# Crystals of the CdI2 type: lattice parameter a, Fermi velocity and density

Here are the lattice parameter a, Fermi velocity and density of 13 crystals of the CdI2 type, as obtained from LDA calculations with SIESTA 5.4.2.

```
crystal	a (Å)	mean Fermi velocity (×10⁵ m/s)	density (g/cm³)
V2C	2.84	2.28	6.067
ReTe2	3.68	2.82	10.160
CoNi2	2.42	3.15	9.748
MoTe2	3.48	3.45	7.879
AgW2	4.56	4.64	16.815
Ta2Ag	4.77	4.68	15.263
CuPt2	2.69	4.72	18.479
Nb2Ge	3.31	5.14	8.147
CoTe2	3.72	5.40	8.072
RhTe2	3.89	6.36	8.439
ZnSe2	3.78	6.60	6.277
Ag2Cl	3.18	9.34	7.912
Ga2Pb	3.51	13.42	8.525
```

In this table the Fermi velocity and the lattice parameter a show no clear relation. The 3 crystals that contain silver have a mean lattice parameter a of 4.17 Å, against 3.33 Å for the rest. Compare Ta2Ag and CuPt2: almost equal in Fermi velocity (4.68 ×10⁵ m/s vs. 4.72 ×10⁵ m/s), yet the lattice parameter a differs clearly (4.77 Å vs. 2.69 Å).